This table lists the mean nearest-neighbour distance, work function and surface energy of 12 films with (10-10) faces. The values were calculated with PBE in GPAW 26.7.0.

| crystal | crystal structure | film | mean nearest-neighbour distance (Å) | work function (eV) | surface energy (J/m²) |
|---|---|---|---|---|---|
| KAu2(10-10) | P6_3/mmc | 5.0 Å | 3.07 | 3.2 | 0.35 |
| InTe(10-10) | NiAs type | 3.7 Å | 3.00 | 4.1 | 0.26 |
| GaSn(10-10) | NiAs type | 3.8 Å | 2.85 | 4.1 | 0.46 |
| GaAg2(10-10) | P-62m | 6.8 Å | 2.77 | 4.5 | 0.74 |
| GaSe(10-10) | NiAs type | 16.3 Å | 2.72 | 4.8 | 0.28 |
| MnFeTe2(10-10) | P-3m1 | 14.4 Å | 2.62 | 4.6 | 0.55 |
| CuAuGe2(10-10) | P-3m1 | 6.9 Å | 2.50 | 4.3 | 0.60 |
| Co2Rh(10-10) | CdI2 type | 11.3 Å | 2.46 | 4.6 | 2.22 |
| V2AlC(10-10) | P6_3/mmc | 10.1 Å | 2.17 | 3.9 | 3.02 |
| MoC(10-10) | NiAs type | 5.0 Å | 2.10 | 4.5 | 2.29 |
| Ta2VC3(10-10) | P-3m1 | 5.4 Å | 2.01 | 4.2 | 3.25 |
| TiMoC2(10-10) | R-3m | 5.3 Å | 1.99 | 4.2 | 3.08 |

The columns for mean nearest-neighbour distance and surface energy show a trend. The surface energy mostly decreases as the mean nearest-neighbour distance increases. Comparing GaSn(10-10) and GaSe(10-10) shows an exception. The mean nearest-neighbour distance is larger for GaSn(10-10) (2.85 Å) than for GaSe(10-10) (2.72 Å). The surface energy, however, is higher for GaSn(10-10) (0.46 J/m²) than for GaSe(10-10) (0.28 J/m²).

The tendency also fails for GaAg2(10-10) and MnFeTe2(10-10). GaAg2(10-10) has a mean nearest-neighbour distance of 2.77 Å, while MnFeTe2(10-10) has 2.62 Å. So GaAg2(10-10) has the larger mean nearest-neighbour distance. Its surface energy is higher, though, with 0.74 J/m² against 0.55 J/m² for MnFeTe2(10-10). CuAuGe2(10-10) has a mean nearest-neighbour distance of 2.50 Å, and Co2Rh(10-10) has 2.46 Å. These are nearly the same. Their values of surface energy, 0.60 J/m² and 2.22 J/m², are clearly different. KAu2(10-10) has a mean nearest-neighbour distance of 3.07 Å. This is the largest mean nearest-neighbour distance in the table. TiMoC2(10-10) has the smallest mean nearest-neighbour distance, at 1.99 Å.